Given: the volume per atom, net spin moment per atom and formation energy of 8 crystals that contain iron, as calculated with PBE in VASP.

```json
[
  {"crystal": "Zr2In3Fe3Sn", "structure": "P6_3/mcm", "volume per atom (Å³)": 18.9, "net moment per atom (μB)": 0.69, "formation energy (eV/atom)": 0.12},
  {"crystal": "FeNi2Cu", "structure": "P2/m", "volume per atom (Å³)": 11.4, "net moment per atom (μB)": 0.97, "formation energy (eV/atom)": 0.04},
  {"crystal": "Y3Zn4Fe4", "structure": "I-43m", "volume per atom (Å³)": 18.6, "net moment per atom (μB)": 0.60, "formation energy (eV/atom)": -0.09},
  {"crystal": "La2Zn3Fe2Sn", "structure": "Cmcm", "volume per atom (Å³)": 21.2, "net moment per atom (μB)": 0.00, "formation energy (eV/atom)": -0.18},
  {"crystal": "NbGaFe", "structure": "Pnma", "volume per atom (Å³)": 14.9, "net moment per atom (μB)": 0.62, "formation energy (eV/atom)": -0.21},
  {"crystal": "Y5Fe2Co3Ge", "structure": "Cmcm", "volume per atom (Å³)": 19.5, "net moment per atom (μB)": 0.00, "formation energy (eV/atom)": -0.26},
  {"crystal": "Lu4Fe3B6", "structure": "C2/m", "volume per atom (Å³)": 13.0, "net moment per atom (μB)": 0.00, "formation energy (eV/atom)": -0.44},
  {"crystal": "CaFe4P2", "structure": "P4_2/mnm", "volume per atom (Å³)": 12.7, "net moment per atom (μB)": 0.51, "formation energy (eV/atom)": -0.54}
]
```

As a tendency, the net spin moment per atom is larger where the formation energy is higher. Compare La2Zn3Fe2Sn and CaFe4P2: La2Zn3Fe2Sn has the higher formation energy (-0.18 eV/atom, -0.54 eV/atom), but the smaller net spin moment per atom (0.00 μB, 0.51 μB).